Calculated electron affinity, minimum direct gap and ionisation energy of single layers

In this example we look at 14 single layers. For each of them the table gives the electron affinity, minimum direct gap and ionisation energy, all calculated with optB86b-vdW using VASP 6.6.1. It is important to know that the atomic positions and cell shapes came from an earlier relaxation with PBE+D3(BJ).

```
crystal	electron affinity (eV)	minimum direct gap (eV)	ionisation energy (eV)
ZnGeBr6	5.59	1.43	7.020
GeP	4.08	1.73	5.724
HfSe2	5.62	1.21	6.483
MgAu2SiS4	3.59	1.90	5.442
GaS	3.91	2.64	6.442
Tl2O	3.95	1.01	4.959
Hf2TiS6	5.72	0.55	6.263
SnS2	5.36	1.78	6.871
CaH2O2	1.61	3.40	5.012
InS	4.68	1.97	6.558
MgH2O2	1.68	2.96	4.638
HfS3	4.99	1.14	6.040
WMoSe4	3.85	1.53	5.373
Bi2Te3	4.46	1.27	5.516
```

The minimum direct gap and the electron affinity generally move in opposite directions here: where the minimum direct gap is larger, the electron affinity is usually smaller. Not every pair follows the trend, however. SnS2 has a larger minimum direct gap than Tl2O, with 1.78 eV compared with 1.01 eV, but its electron affinity of 5.36 eV is larger than the 3.95 eV of Tl2O. The tendency also fails for InS compared with WMoSe4. Here InS is the crystal with the larger minimum direct gap (1.97 eV versus 1.53 eV), and still its electron affinity is larger, since it comes to 4.68 eV, whereas WMoSe4 has 3.85 eV.